The band gap and effective electron mass given here for 8 crystals that contain silicon are calculated values (r2SCAN, VASP 6.6.1). The calculations used crystal structures that had been relaxed with PBEsol. Unlike the other columns, the mean atomic mass was derived from the formula.

| crystal | structure | mean atomic mass (u) | band gap (eV) | electron mass (mₑ) |
|---|---|---|---|---|
| SiO2 | Ima2 | 20.03 | 6.4 | 0.59 |
| SiGeSn2O8 | C2 | 38.84 | 3.2 | 0.47 |
| Si5PbC6 | P3m1 | 34.97 | 0.5 | 0.42 |
| SnSiO4 | I4_1md | 35.13 | 3.1 | 0.30 |
| ZrSi3C4 | P3m1 | 27.94 | 0.8 | 0.28 |
| Si5Sn | Imm2 | 43.19 | 0.5 | 0.27 |
| SiGeSn2O8 | Cmmm | 38.84 | 2.2 | 0.25 |
| Si3Ge3SnC | Pmm2 | 54.11 | 0.3 | 0.25 |

The band gap ranges from 0.3 eV for Si3Ge3SnC to 6.4 eV for SiO2. For most pairs of crystals in the table, the one with the larger band gap also has the larger effective electron mass. SiGeSn2O8 (Cmmm) and Si5PbC6 do not follow this trend. SiGeSn2O8 (Cmmm) has the larger band gap (2.2 eV against 0.5 eV), but its effective electron mass is smaller (0.25 mₑ against 0.42 mₑ). The mean band gap is 3.7 eV over the 4 entries that contain oxygen and 0.5 eV over all other entries.